## Electron affinity and ionisation energy in films with (100) faces that contain arsenic, calculated values

Listed below are 15 films with (100) faces that contain arsenic with their electron affinity and ionisation energy, all calculated in GPAW with PBE. Before these calculations, the structures had been relaxed with PBEsol.

\begin{tabular}{lrrrr}
\hline
crystal & crystal structure & film & electron affinity (eV) & ionisation energy (eV) \\
\hline
Ga5As3P2(100) & Imm2 & 5.9 Å & 4.79 & 5.075 \\
Ga3As2P(100) & Imm2 & 5.9 Å & 4.77 & 5.045 \\
TaAs(100) & I4\_1md & 3.4 Å & 4.73 & 4.840 \\
Al4GaAs5(100) & I-4 & 4.5 Å & 4.43 & 4.513 \\
Al5As4P(100) & I-4 & 17.8 Å & 4.38 & 4.797 \\
Al2GaAs2P(100) & Imm2 & 7.9 Å & 4.21 & 5.318 \\
Zr4As4C(100) & I4/mmm & 9.3 Å & 4.17 & 4.407 \\
In3AsPN(100) & Imm2 & 4.0 Å & 4.15 & 4.603 \\
In3SbAsP(100) & Imm2 & 10.9 Å & 4.10 & 4.636 \\
Al2Ga2AsP2Cl3(100) & – & 10 Å, As at the surface & 3.99 & 5.337 \\
Ga2InAs2P(100) & I-4m2 & 8.1 Å & 3.99 & 4.892 \\
AlIn2As3(100) & I-4m2 & 8.4 Å & 3.96 & 4.988 \\
AlGaInAs3(100) & Imm2 & 8.2 Å & 3.88 & 4.874 \\
Ga3SbAs2(100) & I-4m2 & 8.2 Å & 3.79 & 4.530 \\
GaInAs2(100) & Pmn2\_1 & 4.2 Å & 3.42 & 5.055 \\
\hline
\end{tabular}

The ionisation energy and the electron affinity vary here without a clear connection. The electron affinity ranges from 3.42 eV for GaInAs2(100) to 4.79 eV for Ga5As3P2(100). The 6 crystals that contain indium have a mean electron affinity of 3.92 eV. The others average 4.36 eV. The ionisation energy hardly separates Ga5As3P2(100) from GaInAs2(100) (5.075 eV against 5.055 eV), while the electron affinity does (4.79 eV against 3.42 eV).